We consider 10 films with (001) faces that contain indium. Their work function, surface energy and mean nearest-neighbour distance, given in the table, are results of PBE calculations carried out in Quantum ESPRESSO.

| crystal | crystal structure | film | work function (eV) | surface energy (J/m²) | mean nearest-neighbour distance (Å) |
|---|---|---|---|---|---|
| YInN2(001) | I4_1/amd | 7.0 Å | 3.969 | 0.955 | 2.32 |
| InP(001) | rock salt | 10.9 Å | 4.641 | 0.324 | 2.72 |
| Sc2InN3(001) | Immm | 4.8 Å | 3.716 | 2.884 | 2.25 |
| In2Ni3Bi2(001) | C2/m | 15.6 Å | 4.160 | 0.680 | 2.64 |
| InTe(001) | rock salt | 15.7 Å | 4.518 | 0.191 | 3.11 |
| InSn2(001) | P2_1 | 9.0 Å | 3.858 | 0.361 | 2.97 |
| InBi(001) | P4/nmm | 20.1 Å | 4.293 | 0.181 | 3.13 |
| In(001) | I4/mmm | 4.6 Å | 3.849 | 0.444 | 3.29 |
| In3Ru(001) | P4_2/mnm | 7.4 Å | 4.143 | 1.230 | 2.71 |
| InN(001) | rock salt | 7.1 Å | 4.315 | 0.746 | 2.33 |

A higher surface energy is generally accompanied by a smaller mean nearest-neighbour distance in this table. Consider, as a counterexample, In(001) and InP(001). The surface energy is 0.444 J/m² for In(001) and 0.324 J/m² for InP(001), whereas the mean nearest-neighbour distance is 3.29 Å and 2.72 Å, so the mean nearest-neighbour distance of In(001) is larger despite its higher surface energy.